Calculated with r2SCAN in VASP, the formation energy, density of states near the Fermi level and Fermi velocity of 10 crystals with the Heusler structure are summarized in the following table. The column of mean atomic masses follows from the composition alone and required no calculation.

```
crystal	formation energy (eV/atom)	mean atomic mass (u)	DOS within 0.2 eV of the Fermi level (states/eV per atom)	mean Fermi velocity (×10⁵ m/s)
LiPt2Sn	-0.619	129.0	0.4	8.5
LiIn2Pt	-0.600	107.9	0.2	11.9
HfNi2Sn	-0.497	103.6	0.5	4.2
Li2InPb	-0.341	84.0	0.3	12.4
Li2CuSb	-0.321	49.8	0.3	6.2
LiAg2Sn	-0.206	85.3	0.2	12.3
LiAg2Ge	-0.127	73.8	0.2	11.0
LiAg2Pb	-0.120	107.5	0.2	10.9
Al2CoAg	-0.116	55.2	0.6	5.3
LiIn2Ge	0.004	77.3	0.5	6.8
```

There is a clear tendency for the Fermi velocity to be lower in crystals whose density of states near the Fermi level is higher. One departure from this trend involves Li2InPb and LiAg2Ge: although the density of states near the Fermi level of Li2InPb is higher (0.3 states/eV per atom versus 0.2 states/eV per atom), its Fermi velocity, 12.4 ×10⁵ m/s, is higher than that of LiAg2Ge, 11.0 ×10⁵ m/s. The Fermi velocity ranges from 4.2 ×10⁵ m/s for HfNi2Sn to 12.4 ×10⁵ m/s for Li2InPb.